We used the unnamed code with PBEsol to calculate the formation energy and Poisson's ratio of 12 crystals that contain phosphorus, and the table summarizes what came out.

| crystal | structure | formation energy (eV/atom) | Poisson's ratio |
|---|---|---|---|
| TiGeP2O | Cc | -0.716 | 0.1484 |
| AlGaPN | Pmm2 | -0.505 | 0.2750 |
| Al2GaAs2P | P3m1 | -0.436 | 0.2628 |
| Nb2AsP | Imm2 | -0.925 | 0.2612 |
| Al5SbAs3P | R3m | -0.367 | 0.2703 |
| Al6PN5 | P31m | -1.208 | 0.2642 |
| AlGaSbP | P222_1 | -0.236 | 0.2619 |
| Mo2SiP | P-6m2 | -0.582 | 0.2558 |
| Ga4PN3 | P-43m | -0.333 | 0.2688 |
| Mo3AsP2 | P-62c | -0.589 | 0.2571 |
| AlB2SbAsP | Cm | 0.073 | 0.2174 |
| Al4GaP5 | R3m | -0.544 | 0.2702 |

- Within this table, the Poisson's ratio and the formation energy show no clear relation to each other.
- Averaged over the 3 crystals that contain antimony, the formation energy is -0.177 eV/atom, whereas the remaining crystals average -0.649 eV/atom.
- Al6PN5 and AlGaSbP have nearly the same Poisson's ratio (0.2642 and 0.2619), yet their formation energy differs clearly, -1.208 eV/atom against -0.236 eV/atom.